**Calculated values of band gaps across crystals that contain oxygen**

For 13 crystals that contain oxygen, we calculated the band gaps with AM05, using Quantum ESPRESSO 7.5, and the results are collected in the table below. The crystal structures used here had been relaxed beforehand with a different method, PBE. The mean atomic mass in the table is not a calculated result, but follows directly from the chemical formula.

```
crystal	mean atomic mass (u)	band gap (eV)
Ba2NbBiO6 (P4/mmm)	67	0.000
ScCuSn2O6 (R3)	44	0.000
LiTiO2 (P4/mmm)	22	0.000
PtOsO4 (Cmmm)	75	0.000
NbRuO4 (Cmmm)	43	0.000
ZrHfGe2O6 (P4/mmm)	51	1.368
BiVO4 (I4_1/a)	54	2.186
Sr2HfTiO6 (Fm-3m)	50	2.475
AlSbO4 (P6_3mc)	35	2.533
BaZrO3 (cubic perovskite)	55	3.082
BaSrHf2O6 (P4/mmm)	68	3.646
LaLu2YO6 (R32)	67	3.948
NaLiB2O4 (I-4)	14	6.711
```

The band gap does not follow the mean atomic mass in any evident way across this set. Ba2NbBiO6 and BaSrHf2O6 have nearly the same mean atomic mass (67 u and 68 u), but their band gap differs clearly, at 0.000 eV and 3.646 eV.